The table lists the density of states near the Fermi level, distance to the site's neighbours and change in volume per atom of 10 germanium-doped crystals, calculated with PBEsol in the unnamed code.

| crystal | crystal structure | defect | DOS within 0.4 eV of the Fermi level (states/eV per atom) | mean distance to neighbours (Å) | change in volume (%) |
|---|---|---|---|---|---|
| Sc3InN | Pm-3m | Ge-doped, cell of 35 atoms | 0.5 | 3.08 | -1.044 |
| Ti5Sn3 | P6_3/mcm | Ge-doped, cell of 32 atoms | 0.9 | 2.80 | -1.214 |
| ScPd6Sb | P4/mmm | Ge-doped, cell of 32 atoms | 0.4 | 2.77 | -0.998 |
| Al4PN3 | P3m1 | Ge-doped, cell of 32 atoms | 0.1 | 2.38 | -0.122 |
| ThTc2Si2 | I4/mmm | Ge-doped, +1.6% biaxial strain in the (001) plane, cell of 25 atoms | 0.9 | 2.49 | 0.515 |
| WP2 | Cmc2_1 | Ge-doped, cell of 36 atoms | 0.2 | 2.27 | 0.632 |
| Al8Mo3 | C2/m | Ge-doped, cell of 33 atoms | 0.2 | 2.76 | -0.042 |
| ZnSiSb2 | R3m | Ge-doped, cell of 52 atoms | 0.2 | 2.72 | 0.268 |
| FeNi3 | Cu3Au type | Ge-doped, cell of 32 atoms | 0.9 | 2.50 | 1.035 |
| CaSb2 | Cmcm | Ge-doped, cell of 24 atoms | 0.3 | 3.02 | -1.003 |

The distance to the site's neighbours ranges from 2.27 Å for Ge-doped WP2 to 3.08 Å for Ge-doped Sc3InN. In most cases, a larger distance to the site's neighbours goes with a smaller change in volume per atom. The tendency does not hold for Ge-doped ZnSiSb2 and Ge-doped Al4PN3. The distance to the site's neighbours of Ge-doped ZnSiSb2 is larger, 2.72 Å against 2.38 Å, but its change in volume per atom, 0.268 %, is larger than that of Ge-doped Al4PN3, -0.122 %. The distance to the site's neighbours of Ge-doped ScPd6Sb (2.77 Å) is close to that of Ge-doped Al8Mo3 (2.76 Å), whereas the change in volume per atom differs markedly, at -0.998 % and -0.042 %.